Calculations with r2SCAN+rVV10 in VASP supplied the effective hole mass, band gap and effective electron mass of the 8 crystals of space group P3m1 that contain nitrogen shown in the table. The calculations start from structures that had already been relaxed with r2SCAN. The mean atomic mass is given by the composition alone and requires no calculation of the crystal.

```
crystal,mean atomic mass (u),hole mass (mₑ),band gap (eV),electron mass (mₑ)
Al3In5N8,47.94,0.433,0.9,0.1
ScInN2,46.95,0.562,1.1,0.2
Al3Ga5N8,33.85,0.804,3.0,0.2
TiCdN2,47.07,0.404,1.0,0.3
Al5BN6,19.15,0.806,4.7,0.4
Al3B5N8,15.44,0.921,4.5,0.6
TiZnN2,35.32,0.426,1.4,1.7
CaTiN2,28.99,0.711,1.9,2.2
```

The effective hole mass and the band gap tend to rise together in this table. Al3In5N8 has a larger effective hole mass than TiCdN2 (0.433 mₑ against 0.404 mₑ), yet its band gap is smaller, at 0.9 eV against 1.0 eV. The effective hole mass hardly distinguishes Al3Ga5N8 from Al5BN6, at 0.804 mₑ and 0.806 mₑ, whereas the band gap differs clearly: 3.0 eV against 4.7 eV.